### Computed band gap and effective electron mass for crystals that contain scandium

This table covers 7 crystals that contain scandium. For each it gives band gap and effective electron mass, as calculated with WC using SIESTA. The crystal structures used here were relaxed beforehand with r2SCAN.

```
crystal     structure  band gap (eV)  electron mass (mₑ)
LaLuScAlO6         R3          3.761               0.649
LuYScAlO6          R3          4.300               1.951
ScInN2           P3m1          0.959               0.196
ScGe3H3S6         R3m          1.137               0.669
Y3Sc2InN6        P3m1          0.416               0.299
ScInN2           C2/m          1.396               0.430
ScGe3H3O6         R3m          1.870               0.858
```

Crystals with a larger effective electron mass mostly have a larger band gap too. An exception is ScGe3H3S6. It has a larger effective electron mass than LaLuScAlO6 (0.669 mₑ and 0.649 mₑ), yet a smaller band gap (1.137 eV and 3.761 eV). Of these crystals, 3 contain oxygen. Their mean band gap is 3.310 eV, against 0.977 eV for the others.

With WC, calculated band gaps tend to be smaller than measured values.